For 15 crystals that contain antimony, the density and formation energy given here were calculated with PBE+D3(BJ), using GPAW 26.7.0.

| crystal | density (g/cm³) | formation energy (eV/atom) |
|---|---|---|
| BiSbTe4 (P-6m2) | 7.6 | 0.048 |
| Bi3Sb3Te4Se2 (P3m1) | 7.5 | -0.168 |
| Cd2Sb2Te5 (P-3m1) | 7.0 | -0.201 |
| GaSb3Te5Se (Pm) | 6.6 | -0.165 |
| Sc2Sb2Te5Se (Cm) | 6.3 | -0.702 |
| SbAs3Te3Se3 (Pm) | 6.2 | -0.074 |
| NbSbSe4 (P2/m) | 6.1 | -0.490 |
| Ga2Sb2TeSe4S (Pm) | 5.9 | -0.327 |
| Sb4Te3S3 (P2/m) | 5.9 | -0.201 |
| GaIn2Sb2As (P3m1) | 5.6 | -0.098 |
| AlB2Sb2As (P3m1) | 5.2 | 0.167 |
| In3SbP2 (I-4m2) | 5.2 | -0.118 |
| In3SbP2 (P3m1) | 5.2 | -0.109 |
| AlBSb2 (P-6m2) | 4.0 | 1.033 |
| SbI3Cl2F6 (P-1) | 3.7 | -1.390 |

The formation energy does not follow the density in any clear way here. At 1.033 eV/atom, the formation energy of AlBSb2 is the highest listed here. The lowest value, -1.390 eV/atom, is that of SbI3Cl2F6.